## Point defects in crystals that contain titanium: substitution energy and density of states near the Fermi level

For 13 point defects in crystals that contain titanium, we worked out the substitution energy and density of states near the Fermi level. The method was PBEsol, and the program was GPAW 26.7.0. The table shows the values.

| crystal | crystal structure | defect | substitution energy (eV) | DOS within 0.4 eV of the Fermi level (states/eV per atom) |
|---|---|---|---|---|
| KTiPBr2 | P-6m2 | Se-doped, cell of 35 atoms | -1.393 | 0.268 |
| Ti2NbAl12Mo | Pmmm | Ga-doped, cell of 32 atoms | -0.132 | 0.301 |
| TiW2 | CdI2 type | Nb-doped, cell of 27 atoms | 0.034 | 0.864 |
| Ti3Al8Mo | Imm2 | Hg-doped, cell of 24 atoms | 0.602 | 0.577 |
| HfTiGa4 | I-4m2 | In-doped, cell of 24 atoms | 0.629 | 0.365 |
| TiTa2C3 | I4/mmm | Nb-doped, cell of 30 atoms | 0.710 | 0.307 |
| ZrTiSi2 | Pmc2_1 | Al-doped, cell of 32 atoms | 1.034 | 0.385 |
| TiCo2NiSi5 | Imm2 | W-doped, cell of 36 atoms | 1.298 | 0.348 |
| Ti2NbAs2C | P3m1 | Mn-doped, cell of 24 atoms | 1.409 | 0.577 |
| HfTi2N3 | I4/mmm | V-doped, cell of 30 atoms | 1.533 | 0.418 |
| Ti3TaSi4 | Pmmm | Sn-doped, cell of 32 atoms | 1.633 | 0.575 |
| TiN | rock salt | Mo-doped, cell of 32 atoms | 2.959 | 0.407 |
| HfTi3C2N2 | P4/mmm | Sn-doped, cell of 32 atoms | 5.894 | 0.297 |

The substitution energy does not tell us much about the density of states near the Fermi level in this table. There is no clear pattern. The defect energies are for neutral defects. Atoms are exchanged with the pure elements.